## Crystals that contain copper, mean nearest-neighbour distance, formation energy and density from calculation

For 12 crystals that contain copper, the mean nearest-neighbour distance, formation energy and density given below were calculated with PET-MAD-S 1.6 using UPET 0.3.1. The column for mean atomic mass reflects the formula alone, not the calculations.

<table>
<tr><th>crystal</th><th>structure</th><th>mean atomic mass (u)</th><th>mean nearest-neighbour distance (Å)</th><th>formation energy (eV/atom)</th><th>density (g/cm³)</th></tr>
<tr><td>GaCuTe2</td><td>P4/mmm</td><td>97.1</td><td>2.82</td><td>-0.08</td><td>7.08</td></tr>
<tr><td>ZnCu2</td><td>Cmcm</td><td>64.2</td><td>2.54</td><td>-0.10</td><td>8.79</td></tr>
<tr><td>CuPN2</td><td>I-42d</td><td>30.6</td><td>1.76</td><td>-0.29</td><td>5.33</td></tr>
<tr><td>Al4CuPt</td><td>Cmmm</td><td>61.1</td><td>2.52</td><td>-0.39</td><td>6.10</td></tr>
<tr><td>Li4CuAuSb2</td><td>R3m</td><td>66.5</td><td>2.75</td><td>-0.52</td><td>6.63</td></tr>
<tr><td>KInCuS3</td><td>Imm2</td><td>52.3</td><td>2.42</td><td>-0.55</td><td>4.04</td></tr>
<tr><td>CuInS2</td><td>P3m1</td><td>60.6</td><td>2.35</td><td>-0.58</td><td>4.74</td></tr>
<tr><td>AlCu2BS4</td><td>I-4</td><td>36.6</td><td>2.07</td><td>-0.72</td><td>3.76</td></tr>
<tr><td>AlCuSeS</td><td>R3m</td><td>50.4</td><td>2.27</td><td>-0.80</td><td>4.17</td></tr>
<tr><td>Na3CuI4</td><td>R-3m</td><td>80.0</td><td>3.07</td><td>-1.20</td><td>4.41</td></tr>
<tr><td>Na3CuI4</td><td>P-43m</td><td>80.0</td><td>2.78</td><td>-1.20</td><td>3.44</td></tr>
<tr><td>LaYCuS4</td><td>I4mm</td><td>59.9</td><td>2.49</td><td>-1.74</td><td>4.90</td></tr>
</table>

Crystals with a higher formation energy generally have a higher density. The tendency does not hold for KInCuS3 and LaYCuS4: the formation energy of KInCuS3 is higher (-0.55 eV/atom against -1.74 eV/atom), while its density is lower (4.04 g/cm³ against 4.90 g/cm³). GaCuTe2 has the highest formation energy in the table, at -0.08 eV/atom, and LaYCuS4 the lowest, at -1.74 eV/atom.